The table lists the surface energy and mean nearest-neighbour distance of 13 films with (11-20) faces. All values were calculated with MACE-MPA-0 in MACE 0.3.16.

<table>
<tr><th>crystal</th><th>crystal structure</th><th>film</th><th>surface energy (J/m²)</th><th>mean nearest-neighbour distance (Å)</th></tr>
<tr><td>Bi(11-20)</td><td>R-3m</td><td>13.7 Å</td><td>0.29</td><td>3.056</td></tr>
<tr><td>LiInS2(11-20)</td><td>R3m</td><td>5.6 Å</td><td>0.43</td><td>2.454</td></tr>
<tr><td>CdO(11-20)</td><td>wurtzite</td><td>5.5 Å</td><td>0.75</td><td>2.162</td></tr>
<tr><td>AlInAsP(11-20)</td><td>R3m</td><td>10.3 Å</td><td>0.50</td><td>2.449</td></tr>
<tr><td>GaP(11-20)</td><td>wurtzite</td><td>5.8 Å</td><td>0.65</td><td>2.337</td></tr>
<tr><td>SrZn2P2(11-20)</td><td>P-3m1</td><td>4.0 Å</td><td>0.66</td><td>2.509</td></tr>
<tr><td>GaInAs2(11-20)</td><td>R3m</td><td>6.2 Å</td><td>0.48</td><td>2.508</td></tr>
<tr><td>NbN(11-20)</td><td>WC type</td><td>11.8 Å</td><td>2.40</td><td>2.174</td></tr>
<tr><td>SnGeSiC(11-20)</td><td>R3m</td><td>7.5 Å</td><td>0.94</td><td>2.048</td></tr>
<tr><td>AlCu(11-20)</td><td>R-3m</td><td>5.5 Å</td><td>1.07</td><td>2.518</td></tr>
<tr><td>IrRu(11-20)</td><td>WC type</td><td>9.6 Å</td><td>3.15</td><td>2.637</td></tr>
<tr><td>FeCo(11-20)</td><td>R-3m</td><td>6.4 Å</td><td>2.35</td><td>2.453</td></tr>
<tr><td>AlGaO3(11-20)</td><td>R3c</td><td>7.3 Å</td><td>1.54</td><td>1.853</td></tr>
</table>

The surface energies and the mean nearest-neighbour distances of these crystals appear unrelated.